## Calculated volume per atom, minimum optical phonon frequency and maximum zone-centre phonon frequency without LO shift across crystals that contain niobium

Below are 8 crystals that contain niobium. For each one the table gives the volume per atom, minimum optical phonon frequency and maximum zone-centre phonon frequency without LO shift, as calculated with SevenNet-0+D3(BJ) in SevenNet.

```
crystal            structure  volume per atom (Å³)  min. optical phonon at Γ (cm⁻¹)  max. phonon at Γ, no LO shift (cm⁻¹)
ScNbO4                 P-4m2                10.467                            -79.5                                649.95
KNbO3       cubic perovskite                13.145                           -185.7                                469.91
NbBiO4                  P2/c                13.441                             60.2                                717.49
Lu4NbInO10                Cc                15.155                             36.8                                859.58
NbPb2BiO6               Amm2                17.087                             44.9                                757.83
LaNbGe2O6               Amm2                17.103                             40.8                                788.79
Ca2NbBiO6               Amm2                21.321                             37.8                                818.01
Sr2NbBiO6               Amm2                23.322                             29.6                                804.48
```

Of all entries, Sr2NbBiO6 has the largest volume per atom at 23.322 Å³, and ScNbO4 has the smallest volume per atom at 10.467 Å³. There is a general tendency for the maximum zone-centre phonon frequency without LO shift to be higher in crystals whose volume per atom is larger. Exceptions exist. Take LaNbGe2O6: its volume per atom, 17.103 Å³, is larger than that of Lu4NbInO10, 15.155 Å³. Yet its maximum zone-centre phonon frequency without LO shift, 788.79 cm⁻¹, is lower than that of Lu4NbInO10, 859.58 cm⁻¹. When a phonon frequency in this table is negative, read it as imaginary. That is a sign the structure does not hold in this form.